# Crystals that contain nitrogen compared by band gaps

This table brings together 15 crystals that contain nitrogen and their band gaps. The numbers come from PBEsol+D3(BJ) calculations run in GPAW. The crystal structures had been relaxed beforehand with PBE. The mean atomic mass is not a result of the calculations. It follows directly from the formula. Keep in mind that PBEsol+D3(BJ) usually gives band gaps smaller than those measured.

| crystal | structure | mean atomic mass (u) | band gap (eV) |
|---|---|---|---|
| Al3Sb2N | P3m1 | 56.41 | 0.00 |
| AlGa5P2N4 | Cm | 41.13 | 0.00 |
| AlGa2BN4 | Pm | 29.16 | 2.77 |
| GaInN2 | Cm | 53.14 | 0.33 |
| Ga2InN3 | Imm2 | 49.38 | 0.58 |
| SiGeN2O | P2_1 | 28.95 | 3.62 |
| GaAlN2 | Cm | 31.18 | 2.78 |
| Si2GeN4 | Cc | 26.40 | 3.16 |
| MgSiN2 | Pna2_1 | 20.10 | 3.89 |
| AlGa7N8 | F-43m | 39.19 | 1.87 |
| HgGeAsN | P3m1 | 90.54 | 0.00 |
| Ga2InN3 | P6_3mc | 49.38 | 0.44 |
| GaInN2 | P-6m2 | 53.14 | 0.00 |
| ZnAl6SnN8 | Pm | 28.63 | 2.20 |
| Ga2PN | R3m | 46.11 | 0.00 |

On average, the band gap is 3.56 eV for the 3 crystals that contain silicon and 0.91 eV for the rest. If you sort the crystals by band gap, the mean atomic mass generally falls as you go, if not at every single step. GaInN2 (Cm) goes against this: its band gap is larger than that of AlGa5P2N4 (0.33 eV against 0.00 eV), yet its mean atomic mass is higher (53.14 u against 41.13 u). Comparing GaAlN2 with ZnAl6SnN8 gives a further exception. Although GaAlN2 has the larger band gap of the two (2.78 eV versus 2.20 eV), its mean atomic mass is higher: 31.18 u for GaAlN2 and 28.63 u for ZnAl6SnN8.